Calculated mean nearest-neighbour distance, minimum direct gap and electron affinity of films with (100) faces

We calculate the mean nearest-neighbour distance, minimum direct gap and electron affinity of 11 films with (100) faces with PBEsol, using VASP, and collect the values in the table below.

```
crystal          crystal structure                     film  mean nearest-neighbour distance (Å)  minimum direct gap (eV)  electron affinity (eV)
KCu3S2(100)                   C2/m                   19.8 Å                                 2.37                    0.359                   3.139
GaAlSb2(100)                 P-4m2                   10.9 Å                                 2.65                    0.820                   4.236
BaZnAsF(100)                P4/nmm                    8.4 Å                                 2.50                    0.970                   2.649
ZnCd2Hg2S5(100)               Imm2                    4.1 Å                                 2.39                    1.641                   4.020
GaIn2P3(100)                  Imm2                    4.0 Å                                 2.36                    1.837                   3.696
Hf2N2O(100)                   C2/m                    4.4 Å                                 2.03                    2.088                   3.251
Ga3InO6(100)                     –  12 Å, In at the surface                                 1.88                    2.127                   4.637
Zn2TeSe(100)                Pmn2_1                    6.2 Å                                 2.44                    2.231                   3.499
Li3Al2GaO6(100)               C2/m                    8.7 Å                                 1.87                    2.425                   2.660
ZrTiO4(100)                   C2/m                    5.1 Å                                 1.96                    2.459                   3.637
CaLi2GeO4(100)               I-42m                   10.3 Å                                 1.87                    3.579                   3.452
```

The largest electron affinity belongs to Ga3InO6(100) (4.637 eV), the smallest to BaZnAsF(100) (2.649 eV). We find no clear link between the electron affinity and the mean nearest-neighbour distance in this set. For BaZnAsF(100) and Li3Al2GaO6(100), the mean nearest-neighbour distance differs clearly (2.50 Å and 1.87 Å), although the electron affinity is nearly the same (2.649 eV and 2.660 eV).